# Results for crystals of three elements: minimum direct gaps

In the table, calculated values of the minimum direct gaps are given for 11 crystals of three elements. The calculations were performed with VASP at the HSE06 level. Structural relaxation had been performed with PBEsol before the calculations reported here. Unlike the other quantities, the mean atomic mass follows from the composition alone and was not obtained from the calculations.

| crystal | structure | minimum direct gap (eV) | mean atomic mass (u) |
|---|---|---|---|
| LiAsF6 | R-3 | 7.56 | 24 |
| Al2GeO5 | Pnma | 5.77 | 26 |
| GeSiC2 | P3m1 | 4.89 | 31 |
| HfTiO4 | P2/c | 4.49 | 48 |
| Sc2InN3 | C2/m | 2.94 | 41 |
| RbNaO | P4/nmm | 2.15 | 41 |
| Cu2AgCl3 | I-4m2 | 2.07 | 57 |
| ZrGeC2 | P3m1 | 2.00 | 47 |
| LiBeAs | P4/nmm | 1.97 | 30 |
| Rb3LiGe4 | Pnma | 1.64 | 69 |
| In2CdO4 | Imma | 1.63 | 58 |

The minimum direct gap and the mean atomic mass are found to change in opposite directions in most cases. Not every pair fits. For HfTiO4 the minimum direct gap is 4.49 eV and the mean atomic mass is 48 u. For LiBeAs they are 1.97 eV and 30 u. The mean atomic mass of HfTiO4 is higher, although its minimum direct gap is larger. Among the crystals listed, the minimum direct gap is largest for LiAsF6, at 7.56 eV, and smallest for In2CdO4, at 1.63 eV.